# Formation energy, band gap and lattice parameter a of crystals of space group R3m that contain arsenic

For 7 crystals of space group R3m that contain arsenic, we calculated the formation energy, band gap and lattice parameter a. The calculations used LAK and were carried out in VASP. The calculations did not produce the mean atomic mass. It follows from the formula of each crystal.

```json
[
  {"crystal": "GaBAs2", "mean atomic mass (u)": 58, "formation energy (eV/atom)": -0.0458, "band gap (eV)": 0.7, "a (Å)": 3.7445},
  {"crystal": "InBSbAs", "mean atomic mass (u)": 81, "formation energy (eV/atom)": 0.1027, "band gap (eV)": 0.3, "a (Å)": 4.0650},
  {"crystal": "AlIn4As5", "mean atomic mass (u)": 86, "formation energy (eV/atom)": -0.4583, "band gap (eV)": 0.6, "a (Å)": 4.3253},
  {"crystal": "CuSiAsS", "mean atomic mass (u)": 50, "formation energy (eV/atom)": -0.3875, "band gap (eV)": 0.6, "a (Å)": 3.8205},
  {"crystal": "AlBAsN", "mean atomic mass (u)": 32, "formation energy (eV/atom)": -0.6336, "band gap (eV)": 1.0, "a (Å)": 3.2698},
  {"crystal": "Al2AsP", "mean atomic mass (u)": 40, "formation energy (eV/atom)": -0.6629, "band gap (eV)": 2.1, "a (Å)": 3.9685},
  {"crystal": "NaAsSe2", "mean atomic mass (u)": 64, "formation energy (eV/atom)": -0.4679, "band gap (eV)": 0.9, "a (Å)": 3.9460}
]
```

At the top of the band gap scale sits Al2AsP, with 2.1 eV. At the bottom sits InBSbAs, with 0.3 eV. Look down the table, and a pattern appears. A larger band gap generally goes with a lower formation energy. GaBAs2 and AlIn4As5 go against this tendency. GaBAs2 has the larger band gap, 0.7 eV against 0.6 eV. Yet its formation energy is higher, −0.0458 eV/atom against −0.4583 eV/atom. The 3 crystals that contain aluminium have a mean band gap of 1.2 eV. The others average 0.6 eV.